Single layers: net spin moment per atom and density of states near the Fermi level

The table covers 9 single layers. For each one it lists the net spin moment per atom and density of states near the Fermi level, as calculated in CP2K with PBE.

\begin{tabular}{lrr}
\hline
crystal & net moment per atom (μB) & DOS within 0.2 eV of the Fermi level (states/eV per atom) \\
\hline
Re3Se5S & 0.14 & 0.64 \\
Fe2BiCl & 1.42 & 0.57 \\
CrBi2Te2S2 & 0.57 & 0.56 \\
Fe2PCl & 1.30 & 0.56 \\
Fe2SbCl & 1.32 & 0.48 \\
CoBiSbTe4 & 0.16 & 0.47 \\
VO2 & 0.23 & 0.46 \\
Mn2BiPS6 & 0.80 & 0.34 \\
AlFeCl2O2 & 0.82 & 0.14 \\
\hline
\end{tabular}

The density of states near the Fermi level runs from 0.14 states/eV per atom for AlFeCl2O2 up to 0.64 states/eV per atom for Re3Se5S. For this set of crystals, net spin moment per atom and density of states near the Fermi level appear to be unrelated.